Lattice parameter c and lattice parameter b of crystals of space group Pnma that contain selenium

Values of lattice parameter c and lattice parameter b were computed with PBE+D3(BJ) in VASP for 14 crystals of space group Pnma that contain selenium. They are listed below.

| crystal | c (Å) | b (Å) |
|---|---|---|
| SbAsSe3 | 10.6626 | 3.845 |
| Sb2SeS2 | 10.9811 | 3.887 |
| CuSbSe2 | 14.7133 | 3.974 |
| Sb2Se2S | 11.2134 | 3.944 |
| BiSeBr | 10.3815 | 4.108 |
| GaSbSe3 | 10.0842 | 3.953 |
| ScSbSe3 | 10.7029 | 3.943 |
| Bi2Se3 | 11.4300 | 4.120 |
| In2Se3 | 10.3694 | 3.946 |
| BiSbSe3 | 11.4593 | 4.052 |
| InSeBr | 9.7967 | 3.841 |
| Sb2Se3 | 11.3126 | 3.990 |
| MoTeSe | 12.9501 | 3.356 |
| As2Se3 | 10.7431 | 3.730 |

The values show no clear connection between lattice parameter c and lattice parameter b. The lattice parameter b increases steadily along As2Se3 3.730 Å, Sb2Se3 3.990 Å, Bi2Se3 4.120 Å, in which a single element is replaced by the heavier members of its group.